Listed below are the elastic constant C13, density and mean nearest-neighbour distance of 8 crystals of space group R32, as obtained from calculations at the MACE-MPA-0+D3(BJ) level with MACE. The mean atomic mass is determined by the formula of each crystal and is therefore independent of the calculations.

| crystal | C13 (GPa) | density (g/cm³) | mean nearest-neighbour distance (Å) | mean atomic mass (u) |
|---|---|---|---|---|
| AlInSe3 | 47.16 | 5.528 | 2.581 | 75.7 |
| AlGaS3 | 61.09 | 3.631 | 2.378 | 38.6 |
| LuScO3 | 101.97 | 7.096 | 2.118 | 53.6 |
| ScInO3 | 111.19 | 5.559 | 2.106 | 41.6 |
| GaBiO3 | 112.15 | 8.309 | 2.091 | 65.3 |
| GeSnO3 | 109.57 | 6.323 | 2.022 | 47.9 |
| ScGaO3 | 120.25 | 5.011 | 1.998 | 32.5 |
| ScAlO3 | 116.29 | 3.935 | 1.958 | 24.0 |

For most pairs of crystals in the table, the one with the larger mean nearest-neighbour distance has the lower elastic constant C13. ScInO3 and GeSnO3 go against this tendency. ScInO3 has the larger mean nearest-neighbour distance of the two (2.106 Å against 2.022 Å). Yet its elastic constant C13 is higher: 111.19 GPa against 109.57 GPa. The highest elastic constant C13 in the table belongs to ScGaO3, with 120.25 GPa. At the other end of the range lies AlInSe3, with 47.16 GPa.